# Calculated volume per atom and density of crystals that contain oxygen

PET-OMat-S calculations in UPET 0.3.1 give the volume per atom and density shown below for 12 crystals that contain oxygen. The mean atomic mass is taken from the formula rather than computed.

\begin{tabular}{lrrrr}
\hline
crystal & structure & volume per atom (Å³) & density (g/cm³) & mean atomic mass (u) \\
\hline
Li3Al2GaO6 & C2/m & 8.57 & 3.883 & 20 \\
Al2NiCu3O6 & C2/m & 10.52 & 5.254 & 33 \\
NiO & NiAs type & 9.49 & 6.538 & 37 \\
Ga2CuO4 & spinel & 10.76 & 5.889 & 38 \\
HfTi2MoO8 & P2 & 12.76 & 5.404 & 42 \\
La3Al3N2O6 & Cm & 15.35 & 4.804 & 44 \\
SrCaCrReO6 & F-43m & 12.16 & 6.308 & 46 \\
MoSn3O8 & Immm & 12.44 & 6.454 & 48 \\
TiTa2NbO8 & Immm & 11.86 & 7.360 & 53 \\
NbVBi2O8 & I-4m2 & 15.52 & 6.150 & 57 \\
Cs3TaO8 & I-42m & 20.02 & 4.891 & 59 \\
Bi2SO2 & I4/mmm & 18.11 & 8.840 & 96 \\
\hline
\end{tabular}

Values of volume per atom run from 8.57 Å³ (Li3Al2GaO6) up to 20.02 Å³ (Cs3TaO8). Where the mean atomic mass is higher, the volume per atom is usually larger too. This does not hold for TiTa2NbO8 and HfTi2MoO8. Although TiTa2NbO8 has the higher mean atomic mass (53 u against 42 u), its volume per atom of 11.86 Å³ is smaller than the 12.76 Å³ of HfTi2MoO8.